Band gap, ionisation energy and electron affinity for sheets that contain selenium: calculated values

The table below lists band gap, ionisation energy and electron affinity for 12 sheets that contain selenium, all calculated with HSE06@PBE in GPAW. The structures used here had already been relaxed with r2SCAN+D3(BJ).

```
crystal,form,band gap (eV),ionisation energy (eV),electron affinity (eV)
GeSn3Se8,single layer,1.1,6.336,5.23
SnSe2,"parallel, Se over Se",1.4,6.435,5.06
ZrHfSe3S,3 layers,1.3,6.129,4.82
Zr2HfSe6,4 layers,1.3,6.010,4.75
Hf3SeS5,single layer,2.1,6.737,4.68
ZrHf2Se6,2 layers,1.3,5.984,4.67
BiSbTeSe2,3 layers,1.1,5.595,4.54
In2Se3,2 layers,1.5,5.873,4.35
GaIn2Se3,single layer,2.5,6.337,3.88
AgSbP2Se6,2 layers,1.9,5.729,3.83
MoSe2,3 layers,1.5,5.170,3.65
AlSe,5 layers,2.0,5.263,3.28
```

Looking at the electron affinity, GeSn3Se8 sits at the top with 5.23 eV, while AlSe is at the bottom with 3.28 eV. The electron affinity and the ionisation energy tend to go up together: where the electron affinity is larger, the ionisation energy is mostly higher as well. The tendency does not hold for GeSn3Se8 compared with Hf3SeS5. Although the electron affinity of GeSn3Se8 is larger, at 5.23 eV against 4.68 eV, its ionisation energy of 6.336 eV is lower than the 6.737 eV of Hf3SeS5.